**Calculated minimum direct gap and effective electron mass of crystals of space group Imm2**

The values in the table are not measured but calculated: minimum direct gap and effective electron mass for 10 crystals of space group Imm2, obtained with PBEsol in FLEUR MaX-R8.1.

| crystal | minimum direct gap (eV) | electron mass (mₑ) |
|---|---|---|
| GaB2N3 | 3.08 | 0.41 |
| Al2InAsP2 | 1.14 | 0.33 |
| Al2GaSbAs2 | 1.05 | 0.35 |
| AlGa2Sb3 | 0.44 | 0.03 |
| YScInN3 | 1.46 | 0.38 |
| ScAlInN3 | 2.09 | 0.52 |
| Zn2BeS3 | 2.88 | 0.23 |
| YScGaN3 | 1.56 | 0.34 |
| AlGa2P2N | 0.36 | 0.11 |
| Al2InSbAs2 | 0.57 | 0.06 |

As a rule, the minimum direct gap and the effective electron mass rise together here, although the rule need not hold for every pair. Not every pair follows this. Although Zn2BeS3 has a larger minimum direct gap than Al2GaSbAs2 (2.88 eV against 1.05 eV), its effective electron mass is smaller (0.23 mₑ against 0.35 mₑ). Averaged over the 6 crystals that contain aluminium, the minimum direct gap is 0.94 eV, against 2.25 eV for the remaining crystals. The largest minimum direct gap in the table is that of GaB2N3, at 3.08 eV. At the other end stands AlGa2P2N, with 0.36 eV.

Keep in mind that these calculations cannot show whether every crystal listed can actually be made, and some are known only on paper.